Values of work function and density of states near the Fermi level for films with (110) faces

Calculations with r2SCAN+SOC, performed in the unnamed plane-wave code, provide the work function and density of states near the Fermi level of the 9 films with (110) faces shown below. The geometries come from an earlier relaxation with PBEsol.

| crystal | crystal structure | film | work function (eV) | DOS within 0.2 eV of the Fermi level (states/eV per atom) |
|---|---|---|---|---|
| TiAlRu2(110) | Heusler | 17.0 Å | 4.6 | 0.71 |
| NbVN2(110) | Cmc2_1 | 7.9 Å | 2.8 | 0.57 |
| Ga5Pt6Ge(110) | – | 10 Å, Ge at the surface | 4.9 | 0.37 |
| LaYSe2(110) | – | 8 Å, Y at the surface | 2.9 | 0.54 |
| GaPt(110) | – | 10 Å, Ga at the surface | 4.8 | 0.34 |
| Zr3Ti2C5(110) | – | 8 Å, Ti at the surface | 4.1 | 0.55 |
| Al4CuW(110) | Cmme | 9.0 Å | 4.3 | 0.45 |
| In2Cu3Au9Sn4(110) | – | 8 Å, Sn at the surface | 4.5 | 0.40 |
| Ga4In2Cu3Au9(110) | – | 8 Å, Ga at the surface | 4.7 | 0.34 |

Across the table, the work function is usually smaller where the density of states near the Fermi level is higher. Against this tendency, the work function of TiAlRu2(110) is larger than that of LaYSe2(110), 4.6 eV as opposed to 2.9 eV, even though TiAlRu2(110) has the higher density of states near the Fermi level of the two (0.71 states/eV per atom as opposed to 0.54 states/eV per atom). The work function of LaYSe2(110) is 2.9 eV, that of Zr3Ti2C5(110) is 4.1 eV, even though their density of states near the Fermi level is nearly identical (0.54 states/eV per atom and 0.55 states/eV per atom). Taken as a group, the 3 crystals that contain gallium average 0.35 states/eV per atom in density of states near the Fermi level. The others average 0.54 states/eV per atom.